Below are the ionisation energy, band gap and electron affinity for 10 films with (110) faces. All values were calculated with AM05 using SIESTA. Before these calculations, the structures had been relaxed with another method, PBEsol.

| crystal | crystal structure | film | ionisation energy (eV) | band gap (eV) | electron affinity (eV) |
|---|---|---|---|---|---|
| YScN2(110) | P4/mmm | 4.7 Å | 2.463 | 0.235 | 2.228 |
| ScN(110) | rock salt | 6.3 Å | 3.026 | 0.840 | 2.186 |
| SiGe(110) | zinc blende | 13.7 Å, H-capped | 4.309 | 0.953 | 3.356 |
| Pb3Te2Se(110) | I4/mmm | 6.3 Å | 4.386 | 1.042 | 3.344 |
| NaC(110) | I4_1/acd | 7.1 Å | 4.615 | 3.488 | 1.127 |
| HfNF(110) | half-Heusler | 16.3 Å | 4.811 | 3.359 | 1.452 |
| SiC(110) | zinc blende | 6.2 Å, H-capped | 5.050 | 2.380 | 2.670 |
| LiAlH4(110) | P-43m | 8.5 Å | 6.392 | 3.592 | 2.800 |
| Lu2Si2O7(110) | C2/m | 15.9 Å | 6.479 | 4.254 | 2.225 |
| GeO2(110) | rutile | 9.4 Å | 7.478 | 1.244 | 6.234 |

The band gap ranges from 0.235 eV for YScN2(110) to 4.254 eV for Lu2Si2O7(110). A larger band gap mostly goes with a higher ionisation energy in this table. Against this tendency, NaC(110) has a larger band gap than GeO2(110) (3.488 eV against 1.244 eV) and still a lower ionisation energy (4.615 eV against 7.478 eV).